## Crystals of space group Fmmm: calculated volume per atom, formation energy and density

The following values of volume per atom, formation energy and density were obtained from r2SCAN calculations in the unnamed code for 12 crystals of space group Fmmm. The mean atomic masses are obtained from the formulas, not from the calculations.

```json
[
  {"crystal": "Ca2LiMg2B3N6", "mean atomic mass (u)": 18.01, "volume per atom (Å³)": 11.3, "formation energy (eV/atom)": -1.14, "density (g/cm³)": 2.6},
  {"crystal": "MgAl3B8", "mean atomic mass (u)": 15.98, "volume per atom (Å³)": 8.6, "formation energy (eV/atom)": -0.11, "density (g/cm³)": 3.1},
  {"crystal": "Sr3Ca3Nb2O8", "mean atomic mass (u)": 43.56, "volume per atom (Å³)": 14.0, "formation energy (eV/atom)": -2.48, "density (g/cm³)": 5.2},
  {"crystal": "In2TeS", "mean atomic mass (u)": 97.32, "volume per atom (Å³)": 30.2, "formation energy (eV/atom)": -0.46, "density (g/cm³)": 5.4},
  {"crystal": "Mn3CuO4", "mean atomic mass (u)": 36.54, "volume per atom (Å³)": 11.3, "formation energy (eV/atom)": -1.53, "density (g/cm³)": 5.4},
  {"crystal": "TiTa2Al9", "mean atomic mass (u)": 54.38, "volume per atom (Å³)": 15.6, "formation energy (eV/atom)": -0.40, "density (g/cm³)": 5.8},
  {"crystal": "NiCu3O4", "mean atomic mass (u)": 39.17, "volume per atom (Å³)": 10.5, "formation energy (eV/atom)": -0.84, "density (g/cm³)": 6.2},
  {"crystal": "Ti3NbMn4", "mean atomic mass (u)": 57.03, "volume per atom (Å³)": 13.3, "formation energy (eV/atom)": -0.06, "density (g/cm³)": 7.1},
  {"crystal": "InRu2Pb3", "mean atomic mass (u)": 156.43, "volume per atom (Å³)": 23.3, "formation energy (eV/atom)": 0.31, "density (g/cm³)": 11.1},
  {"crystal": "Ta2F", "mean atomic mass (u)": 126.97, "volume per atom (Å³)": 15.9, "formation energy (eV/atom)": -0.93, "density (g/cm³)": 13.2},
  {"crystal": "W2Mo3", "mean atomic mass (u)": 131.11, "volume per atom (Å³)": 15.8, "formation energy (eV/atom)": 0.00, "density (g/cm³)": 13.8},
  {"crystal": "W5Mo2", "mean atomic mass (u)": 158.73, "volume per atom (Å³)": 15.8, "formation energy (eV/atom)": 0.01, "density (g/cm³)": 16.6}
]
```

Of all crystals listed, W5Mo2 has the highest density (16.6 g/cm³), while Ca2LiMg2B3N6 has the lowest (2.6 g/cm³). On the whole, a higher density goes together with a higher mean atomic mass in this table.

An exception is found in NiCu3O4 and In2TeS: although the density of NiCu3O4 is higher (6.2 g/cm³ against 5.4 g/cm³), its mean atomic mass is lower than that of In2TeS (39.17 u against 97.32 u). In2TeS is less dense than NiCu3O4 despite its heavier atoms. Since density is the mean atomic mass over the volume per atom, this follows from the larger volume per atom of In2TeS, 30.2 Å³ against 10.5 Å³.